Listed below are 10 films with (11-20) faces together with their work function and density of states near the Fermi level. These quantities were computed with PBE, and the calculations were run in GPAW 26.7.0.

```json
[
  {"crystal": "Hg(11-20)", "crystal structure": "P6/mmm", "film": "14.0 Å", "work function (eV)": 4.1, "DOS within 0.2 eV of the Fermi level (states/eV per atom)": 0.195},
  {"crystal": "Hf5Nb3V2C10(11-20)", "crystal structure": "–", "film": "8 Å, V at the surface", "work function (eV)": 3.8, "DOS within 0.2 eV of the Fermi level (states/eV per atom)": 0.300},
  {"crystal": "SiGe2Pb(11-20)", "crystal structure": "P3m1", "film": "10.6 Å", "work function (eV)": 4.2, "DOS within 0.2 eV of the Fermi level (states/eV per atom)": 0.337},
  {"crystal": "W3AsC2(11-20)", "crystal structure": "–", "film": "9 Å, As at the surface", "work function (eV)": 4.9, "DOS within 0.2 eV of the Fermi level (states/eV per atom)": 0.449},
  {"crystal": "NiAs(11-20)", "crystal structure": "–", "film": "7 Å, Ni at the surface", "work function (eV)": 4.9, "DOS within 0.2 eV of the Fermi level (states/eV per atom)": 0.632},
  {"crystal": "HfAl(11-20)", "crystal structure": "WC type", "film": "9.2 Å", "work function (eV)": 3.2, "DOS within 0.2 eV of the Fermi level (states/eV per atom)": 0.747},
  {"crystal": "YGa2(11-20)", "crystal structure": "P6/mmm", "film": "6.3 Å", "work function (eV)": 4.2, "DOS within 0.2 eV of the Fermi level (states/eV per atom)": 0.823},
  {"crystal": "CoPtO2(11-20)", "crystal structure": "R-3m", "film": "4.3 Å", "work function (eV)": 4.7, "DOS within 0.2 eV of the Fermi level (states/eV per atom)": 0.886},
  {"crystal": "AlCo(11-20)", "crystal structure": "R-3m", "film": "5.4 Å", "work function (eV)": 4.1, "DOS within 0.2 eV of the Fermi level (states/eV per atom)": 0.998},
  {"crystal": "InNi4Sb(11-20)", "crystal structure": "P-6m2", "film": "4.3 Å", "work function (eV)": 4.5, "DOS within 0.2 eV of the Fermi level (states/eV per atom)": 1.165}
]
```

Within this table, the density of states near the Fermi level and the work function show no clear relation to each other.